Listed here are 13 point defects in crystals that contain germanium with their outward shift of the neighbours and maximum shift of a host atom, calculated at the GFN1-xTB level using tblite 0.8.0.

| crystal | crystal structure | defect | mean outward shift of neighbours (Å) | max. shift of a host atom (Å) |
|---|---|---|---|---|
| SiGeSn2 | P-4m2 | Si-on-Ge antisite, +0.5% biaxial strain in the (001) plane, cell of 32 atoms | -0.03 | 0.0 |
| SiGe5 | R3 | Si-on-Ge antisite (site 5 of 6), cell of 24 atoms | -0.02 | 0.0 |
| SiGe4Sn3 | P3m1 | Ge-on-Si antisite, cell of 32 atoms | 0.03 | 0.0 |
| Si3Ge4Sn | Pm | Ge-on-Si antisite (next to 1 Ge and 3 Si), cell of 32 atoms | 0.04 | 0.1 |
| SiGe7 | P3m1 | Ge vacancy (site 6 of 7), cell of 31 atoms | -0.10 | 0.1 |
| Si5Ge6Sn | P3m1 | Sn-on-Ge antisite (site 6 of 6), cell of 36 atoms | 0.15 | 0.2 |
| Si3Ge7 | R3m | Ge vacancy (site 7 of 7), cell of 29 atoms | -0.13 | 0.2 |
| Si3Ge | R-3m | Si vacancy (next to 3 Ge and 1 Si), cell of 31 atoms | -0.10 | 0.2 |
| SiGe3Sn2 | P3m1 | Sn-on-Si antisite (next to 4 Sn), cell of 36 atoms | 0.19 | 0.2 |
| SiGe | Pmma | Si vacancy, −1.2% biaxial strain in the (100) plane, cell of 31 atoms | -0.21 | 0.3 |
| SiGeSn | Pm | Sn-on-Si antisite (next to 2 Ge, 1 Si and 1 Sn), cell of 24 atoms | 0.19 | 0.3 |
| GeSn | P3m1 | Sn vacancy (next to 4 Sn), cell of 31 atoms | -0.84 | 0.9 |
| Ge | P4_32_12 | Ge vacancy (site 2 of 2), cell of 23 atoms | 0.31 | 1.0 |

I find no clear connection between the outward shift of the neighbours and the maximum shift of a host atom of these crystals. At 0.31 Å, the outward shift of the neighbours of the Ge vacancy in Ge is the largest in the set. The smallest outward shift of the neighbours belongs to the Sn vacancy in GeSn, with -0.84 Å.